## The distance to the site's neighbours and change in volume per atom of point defects in crystals that contain lead

This table gives the distance to the site's neighbours and change in volume per atom of 9 point defects in crystals that contain lead. The figures were calculated, using MACE-MPA-0+D3(BJ) within MACE 0.3.16.

```
crystal      crystal structure                                                                 defect  mean distance to neighbours (Å)  change in volume (%)
PbI2                 CdI2 type  Sb-doped, −0.75% biaxial strain in the (0001) plane, cell of 27 atoms                            3.062                 -1.76
MnPbI4                    R-3m                                             Br-doped, cell of 24 atoms                            2.784                 -0.99
PbBi2Sb2Te7               P3m1                                             Ge-doped, cell of 36 atoms                            3.076                 -0.64
ZnPbSeS                   P3m1                                                                 25% Al                            2.376                 -5.13
Ba2SrPbO                P4/mmm                        25% Zr, +3.6% biaxial strain in the (001) plane                            2.063                 -2.47
HgPbO3                    R-3c                                                                16.7% N                            2.239                  0.37
ZrGePb2O6                 I4mm                                                                16.7% N                            2.176                  5.61
PbTiO3                    P4mm                                             Ge-doped, cell of 40 atoms                            2.598                  0.80
Zn3Pb5O8                  P4mm                                             Sb-doped, cell of 32 atoms                            2.110                 -0.58
```

- The distance to the site's neighbours and the change in volume per atom show no obvious connection across these crystals.
- The largest change in volume per atom in the table belongs to ZrGePb2O6 with 16.7% N, at 5.61 %, and the smallest to ZnPbSeS with 25% Al, at -5.13 %.
- The 5 crystals that contain oxygen have a mean change in volume per atom of 0.75 %, the others a mean of -2.13 %.